Crystals that contain scandium: band gaps

Using VASP with TPSS, we calculated the band gaps of 9 crystals that contain scandium. The results are tabulated here. The structures used here come from relaxations with PBEsol. Unlike the other columns, the mean atomic mass comes from the formula alone.

```
crystal             mean atomic mass (u)  band gap (eV)
Sc3AlIr4 (Im-3m)                  116.34          0.000
YScGaAu (P-43m)                   100.14          0.000
ScTaNO (P-6m2)                     63.98          0.000
ScGaIn2N4 (R3m)                    50.04          1.246
Y2ScAlN4 (R-3m)                    38.22          0.255
SrSc2ZrO6 (P4/mmm)                 36.48          1.477
ScBP2 (Amm2)                       29.43          0.000
Sc2SiGeO7 (Cm)                     27.51          4.745
ScAlO3 (R3c)                       23.99          4.928
```

A larger band gap mostly goes with a lower mean atomic mass, though not in every case. Compared with ScBP2, ScGaIn2N4 has a larger band gap (1.246 eV versus 0.000 eV) and yet a higher mean atomic mass (50.04 u versus 29.43 u).